### Density and volume per atom of crystals of space group R-3m that contain antimony

Below are calculated values of the density and volume per atom for 15 crystals of space group R-3m that contain antimony. The method throughout was PBE, run in VASP. No calculation was needed for the mean atomic mass, which is fixed by the formula.

| crystal | mean atomic mass (u) | density (g/cm³) | volume per atom (Å³) |
|---|---|---|---|
| GaBi2Sb3S | 126.4 | 7.61 | 27.6 |
| Sb2Te2O3 | 78.1 | 7.28 | 17.8 |
| InSb3 | 120.0 | 7.16 | 27.8 |
| Sn3Sb2 | 119.9 | 6.57 | 30.3 |
| TiSb2N3 | 55.6 | 6.44 | 14.3 |
| Ge3Sb2 | 92.3 | 6.41 | 23.9 |
| Sb3P2 | 85.4 | 5.99 | 23.7 |
| ScSb2N3 | 55.1 | 5.87 | 15.6 |
| Li3V3Sb2 | 52.1 | 5.55 | 15.6 |
| In2SbSe3 | 98.1 | 5.51 | 29.5 |
| Si3Sb2 | 65.6 | 5.07 | 21.5 |
| SbSe5 | 86.1 | 4.81 | 29.8 |
| Li3Pt3Sb2 | 106.2 | 4.59 | 38.4 |
| Mg2Sb | 56.8 | 3.82 | 24.7 |
| CdSb2O2 | 77.6 | 3.45 | 37.4 |

Where the mean atomic mass is higher, the volume per atom is mostly larger as well, though not in every case. GaBi2Sb3S goes against this: its mean atomic mass is higher than that of CdSb2O2 (126.4 u against 77.6 u), yet its volume per atom is smaller (27.6 Å³ against 37.4 Å³). The volume per atom climbs steadily down the group in Si3Sb2 21.5 Å³, Ge3Sb2 23.9 Å³, Sn3Sb2 30.3 Å³, the rest of the formula staying the same.